Formation energy, maximum zone-centre phonon frequency without LO shift and volume per atom for a set of crystals of three elements

The table below lists the formation energy, maximum zone-centre phonon frequency without LO shift and volume per atom of 13 crystals of three elements, calculated with SevenNet-l3i5 in SevenNet. The column with the mean atomic mass is derived from the formula, not from the calculated results.

```
crystal,structure,mean atomic mass (u),formation energy (eV/atom),"max. phonon at Γ, no LO shift (cm⁻¹)",volume per atom (Å³)
Pt2SiGe,P2_1/m,122.7,-0.5982,350,16.3
CoNi2Pt,Pmmm,92.8,-0.0178,250,12.2
HgHF,P4/nmm,73.5,-0.4235,634,12.3
NaLiTe2,P3m1,71.3,-0.6838,223,28.6
NiCu4Ag,Pm,70.1,0.0830,253,12.8
Mo2GeC,P-6m2,69.1,-0.0974,455,13.3
ScTaO4,Cmc2_1,48.3,-3.0703,957,13.1
CaSn2O5,C2/c,44.7,-1.9266,735,14.6
Ca2In2O5,Pmm2,43.3,-2.0861,676,16.1
SrTiO3,cubic perovskite,36.7,-3.1439,505,12.3
SiAs2O5,Cmc2_1,32.2,-1.6961,965,14.2
AlGaO3,R32,28.9,-2.4089,685,9.4
SiC3O8,C2,16.0,-1.2894,1232,9.1
```

The lowest maximum zone-centre phonon frequency without LO shift is obtained for NaLiTe2 (223 cm⁻¹) and the highest maximum zone-centre phonon frequency without LO shift for SiC3O8 (1232 cm⁻¹). Mean atomic mass and maximum zone-centre phonon frequency without LO shift run roughly against each other: the crystals with a higher mean atomic mass mostly have a lower maximum zone-centre phonon frequency without LO shift.

A counterexample is given by Pt2SiGe and NaLiTe2. Although Pt2SiGe has the higher mean atomic mass (122.7 u against 71.3 u), a higher maximum zone-centre phonon frequency without LO shift is obtained for it (350 cm⁻¹ against 223 cm⁻¹). A mean maximum zone-centre phonon frequency without LO shift of 822 cm⁻¹ is obtained for the 7 crystals that contain oxygen, compared with 361 cm⁻¹ for the others.